# Arsenic-doped crystals: change in volume per atom and substitution energy

Collected here are 9 arsenic-doped crystals together with their change in volume per atom and substitution energy, as calculated in MACE with MACE-MPA-0.

<table>
<tr><th>crystal</th><th>crystal structure</th><th>defect</th><th>change in volume (%)</th><th>substitution energy (eV)</th></tr>
<tr><td>Li3P</td><td>P6_3/mmc</td><td>As-doped, +2% biaxial strain in the (0001) plane, cell of 72 atoms</td><td>0.21</td><td>0.02</td></tr>
<tr><td>CoSi</td><td>P2_13</td><td>As-doped, cell of 32 atoms</td><td>1.01</td><td>1.48</td></tr>
<tr><td>Be4Te3Se</td><td>P-43m</td><td>As-doped, cell of 32 atoms</td><td>-1.21</td><td>0.64</td></tr>
<tr><td>CoNiSi4</td><td>P4/nmm</td><td>As-doped, cell of 48 atoms</td><td>0.47</td><td>0.90</td></tr>
<tr><td>Si3Ge4Sn</td><td>Pmm2</td><td>As-doped, cell of 32 atoms</td><td>0.05</td><td>-0.15</td></tr>
<tr><td>Cd3SeS2</td><td>P3m1</td><td>As-doped, cell of 24 atoms</td><td>1.48</td><td>1.35</td></tr>
<tr><td>Ag2O</td><td>P4_2/nnm</td><td>As-doped, −1.6% biaxial strain in the (001) plane, cell of 24 atoms</td><td>6.07</td><td>1.23</td></tr>
<tr><td>Ba5Sn3</td><td>I4/mcm</td><td>As-doped, cell of 32 atoms</td><td>-1.71</td><td>-0.82</td></tr>
<tr><td>Si7Ge</td><td>R3m</td><td>As-doped, +1% biaxial strain in the (0001) plane, cell of 32 atoms</td><td>-0.16</td><td>0.09</td></tr>
</table>

The change in volume per atom and the substitution energy largely go together: a larger change in volume per atom usually comes with a higher substitution energy. One exception is As-doped Li3P, which has a larger change in volume per atom than As-doped Be4Te3Se (0.21 % against -1.21 %) but a lower substitution energy (0.02 eV against 0.64 eV). The substitution energy ranges from -0.82 eV for As-doped Ba5Sn3 up to 1.48 eV for As-doped CoSi. All defects considered here are neutral, with energies given for atoms exchanged with the pure elements.